Maximum gap near the Fermi level and defect formation energy of point defects in crystals that contain niobium

The table lists 13 point defects in crystals that contain niobium. For each one it gives the maximum gap near the Fermi level and defect formation energy. All values were calculated with PBE in VASP.

| crystal | crystal structure | defect | max. gap near the Fermi level (eV) | defect formation energy (eV) |
|---|---|---|---|---|
| KNaNbSbO6 | F-43m | Na vacancy, cell of 39 atoms | 2.2 | 3.896 |
| NbAlPb2O6 | P4/mmm | O vacancy (next to 1 Al and 1 Nb), cell of 29 atoms | 1.2 | 5.007 |
| ScNbPb2O6 | Amm2 | Pb vacancy, cell of 29 atoms | 2.8 | 4.351 |
| YNbO4 | P2_1 | O vacancy (site 1 of 4), cell of 23 atoms | 2.7 | 5.247 |
| LiNbO3 | R3c | Nb-on-Li antisite, cell of 40 atoms | 2.5 | 2.473 |
| Lu2TaNbO8 | P2 | O vacancy (site 1 of 4), cell of 23 atoms | 2.2 | 5.737 |
| Li16Nb2N8O | R-3 | Cu interstitial, cell of 28 atoms | 2.2 | 3.883 |
| Na2TaNbO6 | R-3 | Na-on-Nb antisite, cell of 40 atoms | 2.0 | 13.196 |
| Li2TaNbO6 | R3 | O interstitial, cell of 41 atoms | 2.9 | 1.756 |
| NaLiTaNbO6 | C2 | O vacancy (site 3 of 3), cell of 29 atoms | 2.7 | 5.480 |
| LiNbMnO4 | P4_322 | Li-on-Mn antisite, cell of 28 atoms | 0.7 | -1.469 |
| TaNbO5 | Pmm2 | H interstitial, cell of 29 atoms | 0.7 | 2.676 |
| NbCu3Se3S | R3m | S vacancy, cell of 31 atoms | 1.2 | 3.719 |

Maximum gap near the Fermi level and defect formation energy seem unrelated in this set of crystals. Neither follows the other in a clear way. The defect formation energy spans from -1.469 eV for the Li-on-Mn antisite in LiNbMnO4 to 13.196 eV for the Na-on-Nb antisite in Na2TaNbO6.

Defect energies here refer to the pure elements as the source and sink of atoms. The defects are neutral.